Calculated band gap and electron affinity for films with (10-11) faces

The table below lists band gap and electron affinity for 12 films with (10-11) faces, calculated with r2SCAN in VASP. The calculations used structures previously relaxed with PBE.

```json
[
  {"crystal": "C(10-11)", "crystal structure": "P6_3/mmc", "film": "8.7 Å, H-capped", "band gap (eV)": 2.9, "electron affinity (eV)": 0.429},
  {"crystal": "Rb2O(10-11)", "crystal structure": "R-3m", "film": "18.2 Å", "band gap (eV)": 0.5, "electron affinity (eV)": 1.127},
  {"crystal": "Lu2O3(10-11)", "crystal structure": "P-3m1", "film": "10.9 Å", "band gap (eV)": 0.2, "electron affinity (eV)": 1.769},
  {"crystal": "K3P(10-11)", "crystal structure": "P6_3/mmc", "film": "8.9 Å", "band gap (eV)": 0.2, "electron affinity (eV)": 1.867},
  {"crystal": "MgSiO3(10-11)", "crystal structure": "R-3", "film": "8.0 Å", "band gap (eV)": 3.8, "electron affinity (eV)": 1.978},
  {"crystal": "Li2HfN2(10-11)", "crystal structure": "P-3m1", "film": "10.0 Å", "band gap (eV)": 1.5, "electron affinity (eV)": 2.045},
  {"crystal": "BaCd2As2(10-11)", "crystal structure": "P-3m1", "film": "10.6 Å", "band gap (eV)": 1.0, "electron affinity (eV)": 2.866},
  {"crystal": "CaZn2Sb2(10-11)", "crystal structure": "P-3m1", "film": "3.5 Å", "band gap (eV)": 1.0, "electron affinity (eV)": 3.449},
  {"crystal": "BaAg2S2(10-11)", "crystal structure": "P-3m1", "film": "13.5 Å", "band gap (eV)": 1.3, "electron affinity (eV)": 3.712},
  {"crystal": "NaSbO3(10-11)", "crystal structure": "R-3", "film": "18.0 Å", "band gap (eV)": 2.2, "electron affinity (eV)": 4.408},
  {"crystal": "In2S3(10-11)", "crystal structure": "R-3c", "film": "8.2 Å", "band gap (eV)": 1.8, "electron affinity (eV)": 5.232},
  {"crystal": "GeO2(10-11)", "crystal structure": "P3_221", "film": "10.5 Å", "band gap (eV)": 1.4, "electron affinity (eV)": 6.554}
]
```

The data show no consistent pattern between electron affinity and band gap.